Computed density, lattice parameter a and transverse speed of sound across crystals with the cubic Laves structure

We report the density, lattice parameter a and transverse speed of sound of 16 crystals with the cubic Laves structure, calculated at the PET-MAD-S 1.6 level with UPET 0.3.1.

| crystal | density (g/cm³) | a (Å) | transverse speed of sound (km/s) |
|---|---|---|---|
| Au2Bi | 15.421 | 8.0383 | 1.1 |
| Au2Pb | 15.239 | 8.0622 | 0.9 |
| LaPt2 | 14.622 | 7.8333 | 1.6 |
| YPt2 | 14.280 | 7.6385 | 2.2 |
| BaPt2 | 13.724 | 7.9926 | 1.7 |
| SrPt2 | 13.251 | 7.8243 | 2.2 |
| NaAu2 | 11.368 | 7.8687 | 1.6 |
| TaNb2 | 11.037 | 7.6141 | 1.9 |
| TaV2 | 10.498 | 7.0999 | 2.7 |
| NbZn2 | 8.366 | 7.0816 | 3.0 |
| SrPd2 | 8.229 | 7.8571 | 1.9 |
| CaPd2 | 7.381 | 7.6924 | 2.2 |
| MgAg2 | 6.848 | 7.7510 | 1.9 |
| ZrV2 | 6.388 | 7.3777 | 2.2 |
| ZrAl2 | 4.613 | 7.4775 | 4.6 |
| LaMg2 | 3.707 | 8.7587 | 2.3 |

The data show a tendency for transverse speed of sound to be lower where density is higher. Compared with MgAg2, TaV2 has a higher density (10.498 g/cm³ versus 6.848 g/cm³) and yet a higher transverse speed of sound (2.7 km/s versus 1.9 km/s).

The trend is also broken by NbZn2, whose density (8.366 g/cm³) is higher than that of ZrV2 (6.388 g/cm³) but whose transverse speed of sound (3.0 km/s) is higher than the 2.2 km/s found for ZrV2. Across the set, transverse speed of sound spans 0.9 km/s (Au2Pb) to 4.6 km/s (ZrAl2).